For 8 crystals of space group P4/mmm, the elastic constant C13, formation energy, longitudinal speed of sound and shear modulus given here were calculated with r2SCAN, using the unnamed plane-wave code.

| crystal | C13 (GPa) | formation energy (eV/atom) | longitudinal speed of sound (km/s) | shear modulus (GPa) |
|---|---|---|---|---|
| In4CoPd | 72 | −0.176 | 4.071 | 34.0 |
| GaRh5P | 195 | −0.460 | 5.812 | 87.7 |
| Ba2ZrHfO6 | 86 | −3.627 | 6.519 | 104.8 |
| Al5RhWMo | 122 | −0.198 | 6.077 | 72.6 |
| Ta3NbC4 | 128 | −0.732 | 7.006 | 219.2 |
| AlCo2W | 164 | −0.194 | 6.331 | 154.3 |
| ZnSnPF | 41 | −0.698 | 4.006 | 22.1 |
| Hf2AlCu | 108 | −0.247 | 4.269 | 51.4 |

For most pairs of crystals in the table, the one with the higher shear modulus also has the higher elastic constant C13. One departure from this pattern concerns Ba2ZrHfO6 and Al5RhWMo. The shear modulus of Ba2ZrHfO6 is higher (104.8 GPa against 72.6 GPa), while its elastic constant C13 is lower (86 GPa against 122 GPa). Of all entries, the elastic constant C13 is highest for GaRh5P and lowest for ZnSnPF, the values being 195 GPa and 41 GPa respectively.